The following table gives 10 crystals of space group P6/mmm together with their mean nearest-neighbour distance and maximum zone-centre phonon frequency without LO shift, as obtained from PET-MAD-S 1.6 calculations run in UPET.

| crystal | mean nearest-neighbour distance (Å) | max. phonon at Γ, no LO shift (cm⁻¹) |
|---|---|---|
| Li4CuAsF3 | 1.991 | 625.98 |
| YB2 | 2.180 | 583.96 |
| LaIr3Ge2 | 2.643 | 248.69 |
| LaRh3Si2 | 2.575 | 377.02 |
| LiGa2 | 2.631 | 269.21 |
| HfAl2 | 2.713 | 391.03 |
| Zr | 2.996 | 154.62 |
| HfB2 | 2.036 | 753.11 |
| LaTiAl4 | 2.765 | 366.36 |
| TiB2 | 1.959 | 807.54 |

A larger mean nearest-neighbour distance and a lower maximum zone-centre phonon frequency without LO shift tend to go together in these crystals, even if not every crystal fits the pattern. Look at HfAl2 and LiGa2 to see that the rule is not strict: HfAl2 has a larger mean nearest-neighbour distance (2.713 Å against 2.631 Å), but a higher maximum zone-centre phonon frequency without LO shift (391.03 cm⁻¹ against 269.21 cm⁻¹). LaTiAl4 and LaIr3Ge2 likewise do not follow this pattern. With 2.765 Å, LaTiAl4 has a larger mean nearest-neighbour distance than LaIr3Ge2, which has 2.643 Å, but the maximum zone-centre phonon frequency without LO shift of LaTiAl4 (366.36 cm⁻¹) is higher than that of LaIr3Ge2 (248.69 cm⁻¹). At one end of the range is Zr, whose mean nearest-neighbour distance is largest in the table at 2.996 Å, and at the other end is TiB2, whose mean nearest-neighbour distance is smallest, at 1.959 Å.